Computed ionisation energy, minimum direct gap and electron affinity for films that contain oxygen

For 8 films that contain oxygen, the table gives the ionisation energy, minimum direct gap and electron affinity as calculated with HISS+SOC in the unnamed plane-wave code. The structures had been relaxed with HSE06 before these calculations.

| crystal | crystal structure | film | ionisation energy (eV) | minimum direct gap (eV) | electron affinity (eV) |
|---|---|---|---|---|---|
| HfO2(101) | P4_2/nmc | 8.8 Å | 8.385 | 6.927 | 1.61 |
| TaGaO4(010) | P2/c | 11.2 Å | 9.415 | 5.740 | 3.70 |
| NbGaO4(001) | P2/c | 7.4 Å | 8.467 | 5.056 | 3.42 |
| BiVO4(100) | I4_1/amd | 3.7 Å | 8.696 | 4.813 | 3.88 |
| CaSnO3(10-11) | R-3 | 13.6 Å | 6.686 | 4.670 | 2.06 |
| CdSnO3(11-20) | R3c | 5.5 Å | 7.638 | 3.233 | 4.41 |
| Ca2PtO4(100) | Pbam | 5.7 Å | 5.458 | 2.089 | 3.50 |
| Ba4P2O(110) | Cmce | 16.2 Å | 2.885 | 1.665 | 1.27 |

As a tendency, a larger minimum direct gap is found together with a higher ionisation energy. BiVO4(100) runs against this tendency: its ionisation energy is higher than that of HfO2(101) (8.696 eV vs. 8.385 eV), but its minimum direct gap is smaller (4.813 eV vs. 6.927 eV). Of all entries, HfO2(101) has the largest minimum direct gap and Ba4P2O(110) the smallest minimum direct gap, with 6.927 eV and 1.665 eV.